For 8 films with (10-11) faces, the work function, surface energy and density of states near the Fermi level were computed at the r2SCAN level with VASP 6.6.1. The values are given in the table.

| crystal | crystal structure | film | work function (eV) | surface energy (J/m²) | DOS within 0.2 eV of the Fermi level (states/eV per atom) |
|---|---|---|---|---|---|
| TiB2(10-11) | P6/mmm | 10.1 Å | 4.535 | 3.2 | 0.3 |
| Ta6V7(10-11) | R-3m | 4.3 Å | 4.132 | 2.9 | 1.5 |
| VB2(10-11) | P6/mmm | 11.7 Å | 4.652 | 2.1 | 0.3 |
| Al(10-11) | R-3m | 5.8 Å | 4.278 | 0.8 | 0.2 |
| ThCu2(10-11) | P6/mmm | 10.1 Å | 3.140 | 1.3 | 0.8 |
| AlGa8Ni6(10-11) | R-3 | 11.1 Å | 4.642 | 1.8 | 0.4 |
| AgSnBi(10-11) | R-3m | 11.5 Å | 4.438 | 0.5 | 0.4 |
| MgB2(10-11) | P6/mmm | 6.3 Å | 3.720 | 2.0 | 0.4 |

The surface energy ranged from 0.5 J/m² for AgSnBi(10-11) to 3.2 J/m² for TiB2(10-11). The values gave no indication of a clear link between the surface energy and the work function.